### The density, volume per atom and Fermi velocity of crystals of space group R-3m

We computed the density, volume per atom and Fermi velocity of 13 crystals of space group R-3m at the PBEsol level in Quantum ESPRESSO 7.5, and the table gathers the values. The mean atomic mass needs no calculation beyond the formula of each crystal.

| crystal | mean atomic mass (u) | density (g/cm³) | volume per atom (Å³) | mean Fermi velocity (×10⁵ m/s) |
|---|---|---|---|---|
| Al3Co | 35.0 | 4.151 | 13.988 | 5.11 |
| Ti2HC | 27.2 | 4.654 | 9.700 | 3.39 |
| TiAlN2 | 25.7 | 4.825 | 8.850 | 5.08 |
| LiCd | 59.7 | 5.306 | 18.678 | 9.77 |
| Ga2PN | 46.1 | 5.967 | 12.832 | 8.85 |
| Mn2SeO | 51.2 | 6.420 | 13.245 | 3.75 |
| Zr2NO | 53.1 | 7.463 | 11.817 | 7.24 |
| LaPd2Si | 95.0 | 8.052 | 19.583 | 5.65 |
| InCu | 89.2 | 8.558 | 17.304 | 12.00 |
| Cd | 112.4 | 8.817 | 21.172 | 14.32 |
| InAg | 111.3 | 9.248 | 19.991 | 12.14 |
| Zn3Au | 98.3 | 10.949 | 14.905 | 10.17 |
| RhRu3 | 101.5 | 12.588 | 13.393 | 5.72 |

At the top end of the Fermi velocity values sits Cd with 14.32 ×10⁵ m/s. At the bottom end is Ti2HC with 3.39 ×10⁵ m/s. As a rule, though not a strict one, the Fermi velocity increases along with the mean atomic mass. The trend does not hold for LaPd2Si and Ga2PN. Although the mean atomic mass of LaPd2Si is higher (95.0 u versus 46.1 u), its Fermi velocity (5.65 ×10⁵ m/s) is lower than that of Ga2PN (8.85 ×10⁵ m/s).